### Notes on crystals that contain hafnium: band gaps

We consider 6 crystals that contain hafnium. Their band gaps were computed in SIESTA 5.4.2 at the PBEsol level and are listed below. Each structure had first been relaxed with a different method, PBE. One column differs in kind. The mean atomic mass follows from the formula and is not a calculated result.

```json
[
  {"crystal": "HfO2", "structure": "P4_2/nmc", "mean atomic mass (u)": 70.16, "band gap (eV)": 4.56},
  {"crystal": "MgHfAl2O6", "structure": "Imm2", "mean atomic mass (u)": 35.28, "band gap (eV)": 3.84},
  {"crystal": "HfSnC2", "structure": "Cm", "mean atomic mass (u)": 80.31, "band gap (eV)": 1.69},
  {"crystal": "ZrHfSi2", "structure": "Cmmm", "mean atomic mass (u)": 81.47, "band gap (eV)": 0.00},
  {"crystal": "Hf3Ti2Ta3Si8", "structure": "Pmm2", "mean atomic mass (u)": 87.42, "band gap (eV)": 0.00},
  {"crystal": "HfPdSi", "structure": "Pnma", "mean atomic mass (u)": 104.33, "band gap (eV)": 0.00}
]
```

An inverse trend is visible. Crystals with a higher mean atomic mass mostly show a smaller band gap. Compare HfO2 and MgHfAl2O6. The mean atomic mass of HfO2 is higher, at 70.16 u against 35.28 u. Yet its band gap is larger: 4.56 eV against 3.84 eV. We may divide the table into two groups. The 3 crystals that contain silicon have a mean band gap of 0.00 eV. The others have one of 3.36 eV.